### Silicon-doped crystals: change in volume per atom, distance to the site's neighbours, maximum gap near the Fermi level and substitution energy

The table lists the change in volume per atom, distance to the site's neighbours, maximum gap near the Fermi level and substitution energy of 11 silicon-doped crystals. All values were calculated with r2SCAN in the unnamed plane-wave code.

```
crystal	crystal structure	defect	change in volume (%)	mean distance to neighbours (Å)	max. gap near the Fermi level (eV)	substitution energy (eV)
Zn3Al2SnO8	Cm	Si-doped, cell of 28 atoms	0.5	1.755	2.047	2.85
AlGa2In3N6	Cm	Si-doped, cell of 36 atoms	-0.6	1.798	1.063	-0.48
Al2GaInN4	Cm	Si-doped, cell of 32 atoms	0.3	1.799	1.794	2.34
Al2O3	R3m	Si-doped, cell of 35 atoms	1.3	1.886	4.748	5.29
Sc2InN3	P-3m1	Si-doped, +3% biaxial strain in the (0001) plane, cell of 24 atoms	-1.7	2.078	1.146	0.79
AlIn3P4	P-43m	Si-doped, cell of 32 atoms	-0.1	2.312	1.522	2.37
PtS	P4_2/mmc	Si-doped, cell of 32 atoms	0.3	2.313	0.352	1.98
Na4HgP2	R-3m	Si-doped, cell of 28 atoms	1.3	2.419	0.662	2.23
ZnS	R3m	Si-doped, cell of 30 atoms	0.7	2.476	1.465	3.36
GaIn3As2P2	R3m	Si-doped, cell of 32 atoms	-0.3	2.478	0.630	1.71
Y2ScAlN4	R-3m	Si-doped, cell of 32 atoms	8.7	2.543	0.573	3.82
```

The change in volume per atom is largest for Si-doped Y2ScAlN4, at 8.7 %. It is smallest for Si-doped Sc2InN3, at -1.7 %. There is a trend between the change in volume per atom and the substitution energy. Crystals with a larger change in volume per atom mostly show a higher substitution energy.

Si-doped Na4HgP2 and Si-doped Zn3Al2SnO8 break the pattern. The change in volume per atom is 1.3 % for Si-doped Na4HgP2 and 0.5 % for Si-doped Zn3Al2SnO8. The substitution energy is 2.23 eV for Si-doped Na4HgP2 and 2.85 eV for Si-doped Zn3Al2SnO8, so that of Si-doped Na4HgP2 is lower. A mean change in volume per atom of -0.5 % holds for the 5 crystals that contain indium. The other crystals have a mean change in volume per atom of 2.1 %. Defects here are neutral. Their energies refer to the pure elements as the source and sink of atoms.